Calculated values of formation energy and volume per atom are tabulated for 17 crystals of space group Cmmm that contain tungsten. The method is PBEsol and the program Quantum ESPRESSO. The mean atomic mass is not a calculated result. It follows from the formula.

```
crystal,formation energy (eV/atom),volume per atom (Å³),mean atomic mass (u)
W2MoS6O3,-0.745,22.6,58.67
TaNb3W4,-0.043,16.5,149.38
TaNbW4,-0.066,16.2,168.20
Ti3TaW4,-0.005,16.0,132.49
NbReW,-0.064,15.8,154.32
TaW4Mo3,-0.037,15.7,150.52
TiW,-0.026,15.6,115.85
WMo,-0.004,15.5,139.90
TiAl2W,-0.208,15.2,71.42
TaAl6W,-0.213,15.2,65.84
WMoO6,-2.044,15.0,46.97
ReW2O9,-2.009,14.9,58.16
TaWSi4,-0.475,13.8,79.52
HfWO4,-2.569,11.9,71.05
Ta3WO8,-2.472,11.5,71.22
TaWO4,-2.273,11.3,71.46
IrWO4,-1.430,10.9,73.34
```

Of all the entries, W2MoS6O3 has the largest volume per atom, at 22.6 Å³. The smallest is that of IrWO4, at 10.9 Å³. On the whole, the volume per atom is larger where the formation energy is higher. The tendency does not hold for WMo and W2MoS6O3. Although WMo has the higher formation energy of the two (-0.004 eV/atom, -0.745 eV/atom), its volume per atom of 15.5 Å³ is smaller than the 22.6 Å³ of W2MoS6O3. The tendency also fails for TiW and TaNbW4. Although TiW has the higher formation energy of the two (-0.026 eV/atom, against -0.066 eV/atom for TaNbW4), its volume per atom is smaller: 15.6 Å³ as opposed to 16.2 Å³. For the 4 crystals that contain molybdenum, the mean volume per atom is 17.2 Å³. The remaining crystals give 14.2 Å³.